Poisson's ratio, longitudinal speed of sound and density of crystals that contain oxygen

This table lists the Poisson's ratio, longitudinal speed of sound and density of 15 crystals that contain oxygen, calculated with PBEsol in VASP.

| crystal | structure | Poisson's ratio | longitudinal speed of sound (km/s) | density (g/cm³) |
|---|---|---|---|---|
| Zn4TeO3 | P-43m | 0.377 | 4.798 | 6.0 |
| YTaSiGeO8 | I-4m2 | 0.313 | 7.290 | 6.0 |
| CdBi2O6 | P-31m | 0.342 | 4.292 | 8.2 |
| ThTeO | P4/nmm | 0.245 | 4.341 | 9.9 |
| AgBO2 | I-42d | 0.323 | 6.839 | 6.8 |
| Na4WMoO8 | F-43m | 0.267 | 4.699 | 4.4 |
| GeO2 | P1 | 0.373 | 3.806 | 3.0 |
| PbBiO3 | cubic perovskite | 0.328 | 4.452 | 9.6 |
| SrSb2O6 | P-31m | 0.291 | 5.471 | 5.4 |
| MoO3 | ReO3 type | 0.279 | 9.297 | 4.4 |
| K2IBrO6 | Cm | 0.232 | 3.474 | 3.8 |
| RbAlC2O6 | R-3 | 0.271 | 5.925 | 3.2 |
| NaSbO3 | R-3 | 0.294 | 5.133 | 4.9 |
| RbO | Immm | 0.332 | 3.364 | 3.9 |
| AgO | P4_2/mmc | 0.459 | 4.347 | 7.2 |

The Poisson's ratio does not follow the density in any evident way within this set. ThTeO shows the highest density in the set, 9.9 g/cm³, while GeO2 shows the lowest, 3.0 g/cm³.